### Results for crystals of three elements: Fermi velocity and density of states near the Fermi level

The table below holds the Fermi velocity and density of states near the Fermi level of 6 crystals of three elements, obtained from optB88-vdW calculations performed in CP2K. These calculations start from structures relaxed with LDA. Mean atomic masses follow from the composition and are not outputs of the calculations.

<table>
<tr><th>crystal</th><th>structure</th><th>mean Fermi velocity (×10⁵ m/s)</th><th>mean atomic mass (u)</th><th>DOS within 0.2 eV of the Fermi level (states/eV per atom)</th></tr>
<tr><td>NiCuRh2</td><td>Cm</td><td>2.1</td><td>82.01</td><td>1.41</td></tr>
<tr><td>Ti2CN</td><td>R-3m</td><td>6.1</td><td>30.44</td><td>0.32</td></tr>
<tr><td>Zr2CN</td><td>R-3m</td><td>8.4</td><td>52.12</td><td>0.25</td></tr>
<tr><td>Hf2CN</td><td>R-3m</td><td>9.3</td><td>95.75</td><td>0.22</td></tr>
<tr><td>Nb2AsP</td><td>Imm2</td><td>3.3</td><td>72.93</td><td>0.17</td></tr>
<tr><td>Si2CN</td><td>R-3m</td><td>11.2</td><td>20.55</td><td>0.15</td></tr>
</table>

At the extremes of density of states near the Fermi level lie NiCuRh2, with 1.41 states/eV per atom, and Si2CN, with 0.15 states/eV per atom. In most cases, the Fermi velocity is lower where the density of states near the Fermi level is higher. Zr2CN departs from this trend: its density of states near the Fermi level of 0.25 states/eV per atom exceeds the 0.17 states/eV per atom of Nb2AsP, yet its Fermi velocity of 8.4 ×10⁵ m/s is higher than the 3.3 ×10⁵ m/s of Nb2AsP.